Crystals that contain antimony compared by longitudinal speed of sound, formation energy, bulk modulus and Poisson's ratio

The table lists the longitudinal speed of sound, formation energy, bulk modulus and Poisson's ratio of 7 crystals that contain antimony, all calculated with AM05 in VASP 6.6.1.

| crystal | longitudinal speed of sound (km/s) | formation energy (eV/atom) | bulk modulus (GPa) | Poisson's ratio |
|---|---|---|---|---|
| B4SbAs3 (P-43m) | 7.121 | 0.122 | 128.3 | 0.158 |
| B4Sb3As (P-43m) | 6.289 | 0.313 | 111.6 | 0.172 |
| KLi2Sb (Heusler) | 3.788 | -0.471 | 25.1 | 0.248 |
| Al3SbAs2 (I-4m2) | 5.329 | -0.265 | 63.4 | 0.265 |
| In4Sb3P (P-43m) | 3.727 | -0.092 | 45.1 | 0.281 |
| In3Sb2P (Imm2) | 3.803 | -0.107 | 46.6 | 0.281 |
| KAg2Sb (Heusler) | 2.913 | 0.068 | 45.1 | 0.399 |

Among these crystals, KAg2Sb has the lowest longitudinal speed of sound, 2.913 km/s, and B4SbAs3 the highest, 7.121 km/s. Crystals with a higher bulk modulus tend to have a higher longitudinal speed of sound as well. One exception is KAg2Sb, which has a higher bulk modulus than KLi2Sb (45.1 GPa against 25.1 GPa) but a lower longitudinal speed of sound (2.913 km/s against 3.788 km/s). A mean longitudinal speed of sound of 6.246 km/s belongs to the 3 crystals that contain arsenic, and one of 3.558 km/s to all the others.